Here you find calculated minimum direct gap and ionisation energy for 9 films that contain strontium. The method is HSE06@PBE, and the program is GPAW 26.7.0. Structure relaxation was a separate step. It used another method, PBE.

```
crystal	crystal structure	film	minimum direct gap (eV)	ionisation energy (eV)
SrCaGe(001)	Pnma	18.4 Å	0.45	2.7
Sr4Sb2O(100)	I4/mmm	10.0 Å	0.87	3.1
Sr2SO(11-20)	R-3m	5.9 Å	2.53	4.7
SrO(001)	rock salt	15.6 Å	3.82	4.9
BaSr2PbO4(11-20)	–	8 Å, Pb at the surface	4.12	5.2
SrTe2(001)	Pa-3	11.9 Å	2.25	5.4
SrPbF4(11-20)	R-3m	6.3 Å	5.97	7.1
SrF2(311)	fluorite	8.8 Å	7.09	8.3
BaSrF4(100)	Pmn2_1	6.0 Å	7.85	9.0
```

The ionisation energy spans from 2.7 eV for SrCaGe(001) to 9.0 eV for BaSrF4(100). Crystals with a higher ionisation energy tend to have a larger minimum direct gap as well. Not all crystals follow it. SrTe2(001) has a higher ionisation energy than SrO(001), 5.4 eV versus 4.9 eV. Its minimum direct gap, however, is smaller: 2.25 eV versus 3.82 eV. Take the 3 crystals that contain fluorine. On average, their ionisation energy is 8.1 eV. The other crystals average 4.3 eV.